Films with (010) faces compared by electron affinity, minimum direct gap, mean nearest-neighbour distance and ionisation energy

All values in the table are calculated. They cover the electron affinity, minimum direct gap, mean nearest-neighbour distance and ionisation energy of 9 films with (010) faces and come from PBEsol runs in GPAW 26.7.0.

```
crystal,crystal structure,film,electron affinity (eV),minimum direct gap (eV),mean nearest-neighbour distance (Å),ionisation energy (eV)
CsPbI3(010),Pnma,7.1 Å,3.41,2.489,3.1980,5.879
BaSnS2(010),–,"12 Å, Ba at the surface",2.04,1.800,2.6844,3.762
AgBi2S3Cl(010),P2_1/m,7.9 Å,4.27,0.949,2.5349,5.223
AlGaSe3(010),Cm,5.7 Å,4.45,0.914,2.3785,5.365
AlAgSeS(010),Cc,8.2 Å,3.98,1.911,2.3478,5.769
Si3GeBr(010),–,"13 Å, H-capped, Br at the surface",4.86,0.435,2.3220,5.233
Zn2BeSeS2(010),Imm2,22.2 Å,3.27,2.568,2.1888,5.835
ZrHfO4(010),Pc,15.7 Å,3.60,3.713,2.0235,7.315
GeSnO4(010),P2_1/c,4.9 Å,6.25,1.345,1.8565,7.567
```

In most cases a crystal with a larger electron affinity has a smaller minimum direct gap. Compare ZrHfO4(010) and BaSnS2(010): 3.60 eV against 2.04 eV for the electron affinity, but 3.713 eV against 1.800 eV for the minimum direct gap, so the minimum direct gap of ZrHfO4(010) is larger despite its larger electron affinity.

The tendency also fails for GeSnO4(010) and AlGaSe3(010), where GeSnO4(010) has the larger electron affinity, at 6.25 eV against 4.45 eV, while its minimum direct gap of 1.345 eV is larger than the 0.914 eV of AlGaSe3(010). Of these crystals, ZrHfO4(010) has the largest minimum direct gap, at 3.713 eV, whilst Si3GeBr(010) has the smallest minimum direct gap, at 0.435 eV.